Overview of the volume per atom, formation energy and density of crystals of two elements

For 7 crystals of two elements, I calculated the volume per atom, formation energy and density with revPBE as implemented in GPAW. The results are collected in the following table.

```
crystal,structure,volume per atom (Å³),formation energy (eV/atom),density (g/cm³)
Ga2Pt,antifluorite,18.40,-0.58,10.066
Al2Pt,antifluorite,17.81,-0.86,7.742
CdO,rock salt,13.83,-0.88,7.710
GaMo2,P6_3/mmc,15.59,0.10,9.290
WO3,P-42_1m,14.55,-2.02,6.613
In2Pt,antifluorite,22.93,-0.47,10.254
CaPt5,P6/mmm,18.84,-0.52,14.916
```

GaMo2 has the highest formation energy in the table, at 0.10 eV/atom, while the lowest formation energy, -2.02 eV/atom, belongs to WO3. There is a general tendency for the formation energy to be higher when the density is higher. The tendency does not hold for CaPt5 and GaMo2. The density of CaPt5 is higher (14.916 g/cm³, against 9.290 g/cm³ for GaMo2). Its formation energy is lower (-0.52 eV/atom, against 0.10 eV/atom). Replacing one element by the elements below it in the same group raises the formation energy at every step, as the series Al2Pt -0.86 eV/atom, Ga2Pt -0.58 eV/atom, In2Pt -0.47 eV/atom shows.